Listed here are 10 crystals that contain lead with their elastic constant C44, elastic constant C11 and volume per atom. The values come from calculations with PBEsol, run in Quantum ESPRESSO 7.5.

| crystal | structure | C44 (GPa) | C11 (GPa) | volume per atom (Å³) |
|---|---|---|---|---|
| CsPbF3 | cubic perovskite | 10.0 | 93.90 | 22.212 |
| Sc3AlPb | Pm-3m | 16.6 | 146.01 | 25.799 |
| Pb3Te2Se | P-6m2 | 31.4 | 61.81 | 31.888 |
| ZnPbP2 | P-4m2 | 44.3 | 113.11 | 23.489 |
| LiPd2Pb | Heusler | 44.5 | 104.75 | 16.237 |
| NaPbO2 | P4/mmm | 49.9 | 163.26 | 13.692 |
| LiGaPb2O6 | P-31m | 54.9 | 251.70 | 11.784 |
| Ti3PbB | Pm-3m | 67.6 | 284.04 | 15.926 |
| Ba2TiPbO6 | P4mm | 74.3 | 259.23 | 14.271 |
| CaGe2PbO6 | Fm-3m | 140.6 | 310.76 | 10.925 |

Between CsPbF3, at 10.0 GPa, and CaGe2PbO6, at 140.6 GPa, lie all other elastic constants C44 of the table. Crystals with a higher elastic constant C11 tend to have a higher elastic constant C44 as well.

Sc3AlPb runs against this tendency: its elastic constant C11 of 146.01 GPa is higher than that of LiPd2Pb (104.75 GPa), yet its elastic constant C44, 16.6 GPa, is lower than the 44.5 GPa of LiPd2Pb. A mean elastic constant C44 of 79.9 GPa holds for the 4 crystals that contain oxygen. For the remaining crystals it is 35.7 GPa.